Change in volume per atom and maximum atomic spin moment of point defects in crystals that contain zirconium

The change in volume per atom and maximum atomic spin moment of 12 point defects in crystals that contain zirconium follow. They were calculated with the unnamed plane-wave code, using PBEsol.

```json
[
  {"crystal": "BaZrO3", "crystal structure": "cubic perovskite", "defect": "P-doped, cell of 40 atoms", "change in volume (%)": 2.639, "max. spin moment of an atom (μB)": 0.43},
  {"crystal": "ZrVF6", "crystal structure": "Fm-3m", "defect": "Ti-doped, cell of 32 atoms", "change in volume (%)": 0.553, "max. spin moment of an atom (μB)": 2.07},
  {"crystal": "BaZr2SnO6", "crystal structure": "Pmm2", "defect": "Bi-doped, cell of 40 atoms", "change in volume (%)": 0.467, "max. spin moment of an atom (μB)": 0.14},
  {"crystal": "Zr2HfTiO8", "crystal structure": "I-42m", "defect": "V-doped, cell of 60 atoms", "change in volume (%)": -1.272, "max. spin moment of an atom (μB)": 0.86},
  {"crystal": "ZrTiF6", "crystal structure": "Fm-3m", "defect": "Nb-doped, cell of 32 atoms", "change in volume (%)": -1.019, "max. spin moment of an atom (μB)": 1.17},
  {"crystal": "ZrHf3O8", "crystal structure": "Pmm2", "defect": "N-doped, cell of 24 atoms", "change in volume (%)": 0.647, "max. spin moment of an atom (μB)": 0.49},
  {"crystal": "ZrTiPb2O6", "crystal structure": "P4mm", "defect": "Sb-doped, cell of 40 atoms", "change in volume (%)": 0.841, "max. spin moment of an atom (μB)": 0.21},
  {"crystal": "ZrTiH2", "crystal structure": "Pmmm", "defect": "Mn-doped, cell of 32 atoms", "change in volume (%)": -1.050, "max. spin moment of an atom (μB)": 2.42},
  {"crystal": "ZrO2", "crystal structure": "I4_1/amd", "defect": "N-doped, cell of 30 atoms", "change in volume (%)": 0.573, "max. spin moment of an atom (μB)": 0.58},
  {"crystal": "ZrSiO4", "crystal structure": "I4_1/amd", "defect": "Sb-doped, cell of 48 atoms", "change in volume (%)": 0.666, "max. spin moment of an atom (μB)": 0.25},
  {"crystal": "ZrHfTi2N4", "crystal structure": "I-4m2", "defect": "V-doped, cell of 32 atoms", "change in volume (%)": -0.377, "max. spin moment of an atom (μB)": 0.85},
  {"crystal": "ZrTi2CrN4", "crystal structure": "Cm", "defect": "Ru-doped, cell of 32 atoms", "change in volume (%)": 0.024, "max. spin moment of an atom (μB)": 1.59}
]
```

- The largest change in volume per atom belongs to P-doped BaZrO3, at 2.639 %. The smallest change in volume per atom belongs to V-doped Zr2HfTiO8, at −1.272 %.
- In most cases a larger maximum atomic spin moment goes with a smaller change in volume per atom. This is a tendency, not a law.
- An exception: P-doped BaZrO3 has a larger maximum atomic spin moment than Bi-doped BaZr2SnO6 (0.43 μB against 0.14 μB). Its change in volume per atom is larger all the same (2.639 % against 0.467 %).
- Crystals that contain titanium: 6 entries, mean change in volume per atom −0.475 %. All others: mean change in volume per atom 0.924 %.